Table of substitution energy and change in volume per atom: point defects in crystals that contain tin

For 11 point defects in crystals that contain tin, UPET calculations at the PET-OMAD-S level give the substitution energy and change in volume per atom shown below.

```
crystal     crystal structure                      defect  substitution energy (eV)  change in volume (%)
SnO2                 P4_2/mnm   Y-doped, cell of 24 atoms                    -2.808                 3.243
SiGe6Sn                  P3m1  Ga-doped, cell of 32 atoms                    -0.245                -1.675
CdSnSb2                   R3m  Se-doped, cell of 28 atoms                    -0.200                -0.684
Rh2IrSn                I4/mmm  Ag-doped, cell of 32 atoms                     0.014                 0.598
Ge4Sn                     R3m  As-doped, cell of 30 atoms                     0.146                -0.992
SiSn                     P3m1   P-doped, cell of 24 atoms                     0.254                -0.130
NbSnS2               P6_3/mmc  Al-doped, cell of 32 atoms                     0.371                -1.562
HfSiSn2O8                Cmm2  Ga-doped, cell of 48 atoms                     0.670                -0.916
AgAu2Sn                 P-6m2  As-doped, cell of 32 atoms                     0.746                -1.098
Cu2ZnSnSe4              I-42m  Bi-doped, cell of 32 atoms                     1.619                 1.657
ZnSnAs2                 P-4m2  Bi-doped, cell of 32 atoms                     1.771                 3.759
```

The substitution energy does not follow the change in volume per atom in any clear way. The defects are neutral. Their energies are for atoms exchanged with the pure elements.